Listed below are 11 films with (101) faces with their work function and density of states near the Fermi level, each worked out in CP2K 2026.2 with PBE. The crystal structures had been relaxed beforehand with PBEsol.

```
crystal,crystal structure,film,work function (eV),DOS within 0.2 eV of the Fermi level (states/eV per atom)
Zr2Ni(101),I4/mcm,4.0 Å,3.54,1.197
LaRu2P2(101),I4/mmm,3.8 Å,4.45,1.136
CuIr2(101),I4/mcm,7.1 Å,4.74,1.092
AlPt3(101),I4/mcm,4.5 Å,5.28,0.850
BaMn2P2(101),I4/mmm,3.6 Å,4.00,0.813
Fe2B(101),I4/mcm,8.0 Å,3.96,0.732
MnSn2(101),I4/mcm,4.1 Å,4.30,0.701
ScGa4Mo2(101),I4/mmm,4.1 Å,4.60,0.671
CuO(101),P4_2/mmc,5.0 Å,5.65,0.611
BaNi2As2(101),I4/mmm,3.8 Å,4.31,0.426
PtGe4(101),P4/nbm,5.7 Å,4.30,0.390
```

Sorting by density of states near the Fermi level leaves the work function scattered without a clear pattern. Of all the crystals in the table, Zr2Ni(101) has the highest density of states near the Fermi level at 1.197 states/eV per atom, while PtGe4(101) has the lowest density of states near the Fermi level at 0.390 states/eV per atom.